We calculated the minimum direct gap, ionisation energy and mean nearest-neighbour distance of 9 films that contain nitrogen with PBEsol in VASP 6.6.1 and list the results below.

```
crystal         crystal structure                    film  minimum direct gap (eV)  ionisation energy (eV)  mean nearest-neighbour distance (Å)
TiMoN2O2(001)                C2/m                   6.3 Å                    1.653                     6.4                               1.8283
Zr2N2O(001)                     –   8 Å, O at the surface                    2.021                     5.4                               2.0358
MgSiN2(110)                 I-42d                   8.1 Å                    2.669                     5.3                               1.7924
Ga2AsN(100)                Pmn2_1                   5.4 Å                    1.198                     5.2                               2.0420
Ga3P2N(10-10)                   –  10 Å, N at the surface                    0.794                     5.0                               2.1275
MgGeN2(100)                Pna2_1                  11.0 Å                    1.451                     4.9                               1.8658
NaTaN2(11-20)                R-3m                   7.8 Å                    0.843                     3.7                               2.1169
Sc2AlN3(001)                 Immm                  13.7 Å                    0.587                     3.4                               2.0932
Sr2ZrHfN4(010)               C2/m                   6.7 Å                    0.999                     2.7                               2.1680
```

Crystals with a larger mean nearest-neighbour distance tend to have a lower ionisation energy. One departure from this trend concerns Ga2AsN(100) and MgGeN2(100). Although the mean nearest-neighbour distance of Ga2AsN(100) is larger (2.0420 Å versus 1.8658 Å), its ionisation energy is higher (5.2 eV versus 4.9 eV). The same irregularity appears for Ga3P2N(10-10) relative to Sc2AlN3(001): a larger mean nearest-neighbour distance of 2.1275 Å, compared with 2.0932 Å, goes with a higher ionisation energy of 5.0 eV, compared with 3.4 eV. Among these crystals, the ionisation energy is highest for TiMoN2O2(001) (6.4 eV) and lowest for Sr2ZrHfN4(010) (2.7 eV).